## Formation energy, mean nearest-neighbour distance, effective hole mass and minimum direct gap for a set of crystals of space group Cmmm

Here you will find 8 crystals of space group Cmmm, each with its formation energy, mean nearest-neighbour distance, effective hole mass and minimum direct gap. None of these values are measured. They come from r2SCAN calculations run in VASP 6.6.1.

| crystal | formation energy (eV/atom) | mean nearest-neighbour distance (Å) | hole mass (mₑ) | minimum direct gap (eV) |
|---|---|---|---|---|
| YSc2AlN4 | -1.840 | 2.2064 | 0.4 | 0.635 |
| LiTa2AgO6 | -2.553 | 2.0792 | 1.0 | 1.934 |
| Pb2OF2 | -1.887 | 2.4756 | 0.8 | 2.123 |
| TiSiGe2O8 | -2.460 | 1.8382 | 1.5 | 2.270 |
| NbInO4 | -2.500 | 2.0053 | 1.9 | 2.503 |
| ZrTiO4 | -3.511 | 1.9923 | 2.0 | 2.656 |
| Lu3NbO7 | -3.570 | 2.0731 | 1.5 | 3.006 |
| Ta2O5 | -3.101 | 1.9364 | 2.1 | 3.277 |

Across the table, a higher formation energy tends to go with a smaller minimum direct gap. TiSiGe2O8 and LiTa2AgO6 go against this tendency. TiSiGe2O8 has the higher formation energy of the two (-2.460 eV/atom against -2.553 eV/atom), yet its minimum direct gap (2.270 eV) is larger than that of LiTa2AgO6 (1.934 eV). The formation energy ranges from -3.570 eV/atom for Lu3NbO7 to -1.840 eV/atom for YSc2AlN4.